For 7 films that contain aluminium, the table gives the mean nearest-neighbour distance, net spin moment per atom and work function as calculated with PBEsol in the unnamed plane-wave code.

```
crystal               crystal structure                     film  mean nearest-neighbour distance (Å)  net moment per atom (μB)  work function (eV)
Al3Fe4(001)                           –  10 Å, Al at the surface                               2.4588                      1.11               3.744
AlGaFe3(10-11)                     R-3m                   16.7 Å                               2.4216                      1.06               4.384
Ti2Al3Co3(11-20)                    R3m                    5.5 Å                               2.4404                      0.57               3.952
TiAlAg2(110)                          –   8 Å, Ti at the surface                               2.7133                      0.31               4.265
Li10V3Cr2Al5O20(100)                  –  10 Å, Cr at the surface                               1.8529                      0.30               3.245
TiAlFe2(110)                          –   8 Å, Ti at the surface                               2.4641                      0.26               4.917
Al3Fe2(001)                      I4/mmm                    7.1 Å                               2.4081                      0.00               3.276
```

TiAlFe2(110) has the largest work function in the table (4.917 eV), and Li10V3Cr2Al5O20(100) has the smallest work function (3.245 eV). Where the mean nearest-neighbour distance is larger, the work function is mostly larger as well. Al3Fe4(001) runs against this tendency: its mean nearest-neighbour distance is larger than that of AlGaFe3(10-11) (2.4588 Å vs. 2.4216 Å), but its work function is smaller (3.744 eV vs. 4.384 eV). Crystals that contain titanium (3 in the table) average 4.378 eV in work function, the others 3.662 eV. With almost equal mean nearest-neighbour distance (2.4404 Å vs. 2.4641 Å), Ti2Al3Co3(11-20) and TiAlFe2(110) still differ clearly in work function (3.952 eV vs. 4.917 eV).